Crystals with the zinc-blende structure, calculated band gaps

The table below lists the band gaps of 12 crystals with the zinc-blende structure, calculated with LDA in ABINIT. The relaxation of the structures was carried out with PBEsol, before the calculations reported here. No calculation was needed for the mean atomic mass, which is given by the formula.

| crystal | band gap (eV) | mean atomic mass (u) |
|---|---|---|
| BN | 4.4 | 12 |
| GaN | 1.8 | 42 |
| AlP | 1.5 | 29 |
| GaP | 1.4 | 50 |
| SiC | 1.3 | 20 |
| BP | 1.2 | 21 |
| CuI | 1.1 | 95 |
| ZnO | 0.7 | 41 |
| GeSn | 0.0 | 96 |
| InN | 0.0 | 64 |
| HfN | 0.0 | 96 |
| GeSe | 0.0 | 76 |

Down one group (BP 1.2 eV, AlP 1.5 eV, GaP 1.4 eV), the band gap changes direction at least once. In most cases, the crystal with the higher mean atomic mass has the smaller band gap. Against the tendency, the band gap of GaN is larger than that of SiC (1.8 eV against 1.3 eV), even though GaN has the higher mean atomic mass (42 u against 20 u). Comparing GaP with BP gives another case of this kind. The mean atomic mass is higher for GaP, 50 u against 21 u for BP, but the band gap of GaP, at 1.4 eV, is larger than the 1.2 eV found for BP.